**Summary of lattice parameter b, lattice parameter a and formation energy in crystals of space group P2 that contain nitrogen**

This table covers 7 crystals of space group P2 that contain nitrogen. Their lattice parameter b, lattice parameter a and formation energy were calculated in UPET at the PET-OMAD-S level.

| crystal | b (Å) | a (Å) | formation energy (eV/atom) |
|---|---|---|---|
| Ta3Mo3CN5 | 4.9970 | 4.066 | -0.891 |
| Ta3Mo3C4N2 | 5.0485 | 4.082 | -0.587 |
| Ta3Mo3C5N | 5.0648 | 4.095 | -0.422 |
| Al2Ga2AsPN2 | 4.9612 | 5.032 | -0.459 |
| Sc6AlInN8 | 6.2980 | 5.429 | -1.664 |
| Hf2Ti2CN | 6.1082 | 5.506 | -1.023 |
| Y2Sc2AlIn3N8 | 6.5539 | 5.605 | -0.996 |

As the lattice parameter b rises, the lattice parameter a mostly rises too, though not in every case. Ta3Mo3C4N2 runs against this trend: its lattice parameter b is larger than that of Al2Ga2AsPN2 (5.0485 Å against 4.9612 Å), yet its lattice parameter a, at 4.082 Å, is smaller than the 5.032 Å of Al2Ga2AsPN2. Averaged over the 3 entries that contain molybdenum, the lattice parameter a is 4.081 Å. For the rest it is 5.393 Å. For Ta3Mo3CN5 and Al2Ga2AsPN2, the lattice parameter b barely differs (4.9970 Å, 4.9612 Å), while the lattice parameter a does (4.066 Å, 5.032 Å).